Comparing Poisson's ratio and maximum zone-centre phonon frequency without LO shift in crystals of space group Cm that contain selenium

The table below collects the Poisson's ratio and maximum zone-centre phonon frequency without LO shift for 9 crystals of space group Cm that contain selenium, computed with MACE-MPA-0+D3(BJ) in MACE 0.3.16. The mean atomic mass column isn't a calculated result, since it simply follows from the formula.

| crystal | Poisson's ratio | mean atomic mass (u) | max. phonon at Γ, no LO shift (cm⁻¹) |
|---|---|---|---|
| GeSnBi4Se8 | 0.343 | 119 | 196.78 |
| BiSb3Se6 | 0.304 | 105 | 204.05 |
| In8Se7S | 0.268 | 94 | 263.92 |
| Ga5InTe5Se | 0.263 | 98 | 248.46 |
| In4Se3S | 0.262 | 91 | 268.88 |
| WMo2Se6 | 0.251 | 94 | 328.86 |
| Sn3Se5S | 0.243 | 87 | 275.35 |
| Sn4Se5S3 | 0.234 | 80 | 284.86 |
| Hf3Se2S4 | 0.230 | 91 | 319.79 |

Nothing in the table has a Poisson's ratio above that of GeSnBi4Se8, 0.343, or below that of Hf3Se2S4, 0.230. Most of the time, the crystal with the higher maximum zone-centre phonon frequency without LO shift is the one with the lower Poisson's ratio. One exception is WMo2Se6 against Sn4Se5S3: WMo2Se6 has the higher maximum zone-centre phonon frequency without LO shift (328.86 cm⁻¹ against 284.86 cm⁻¹), yet its Poisson's ratio is higher, 0.251 against 0.234.